Calculated band gap, lattice parameter a and formation energy for crystals of space group R3c that contain oxygen

For 11 crystals of space group R3c that contain oxygen, the band gap, lattice parameter a and formation energy were calculated with PBE using Quantum ESPRESSO 7.5. The values are given below. No calculation is needed for the mean atomic mass, which is fixed by the formula of each crystal.

| crystal | band gap (eV) | mean atomic mass (u) | a (Å) | formation energy (eV/atom) |
|---|---|---|---|---|
| VRuO3 | 0.00 | 40.00 | 4.8384 | −1.5722 |
| TiCrO3 | 0.00 | 29.57 | 5.0124 | −2.4317 |
| NaTaO3 | 2.75 | 50.39 | 5.5504 | −2.6471 |
| CrInO3 | 0.85 | 42.96 | 5.3057 | −1.7095 |
| CrAlO3 | 1.77 | 25.39 | 4.9295 | −2.4428 |
| NiBiO3 | 0.00 | 63.13 | 5.4994 | −0.9319 |
| TaAgO3 | 1.95 | 67.36 | 5.5666 | −1.9836 |
| TiIrO3 | 0.00 | 57.62 | 5.0031 | −1.6146 |
| TiFeO3 | 0.00 | 30.34 | 5.1016 | −2.1873 |
| YGaO3 | 3.44 | 41.33 | 5.4511 | −2.6224 |
| TiInO3 | 0.00 | 42.14 | 5.4523 | −2.1346 |

The largest lattice parameter a in the table is found for TaAgO3 (5.5666 Å), and the smallest lattice parameter a for VRuO3 (4.8384 Å). A higher mean atomic mass mostly goes together with a larger lattice parameter a in this table.

An exception is found for TiIrO3 and YGaO3: TiIrO3 has the higher mean atomic mass of the two (57.62 u against 41.33 u), yet its lattice parameter a is smaller (5.0031 Å against 5.4511 Å). A further exception is found for VRuO3 and TiCrO3: VRuO3 has the higher mean atomic mass of the two (40.00 u against 29.57 u), yet its lattice parameter a is smaller (4.8384 Å against 5.0124 Å). Measured band gaps are usually larger than those obtained with PBE.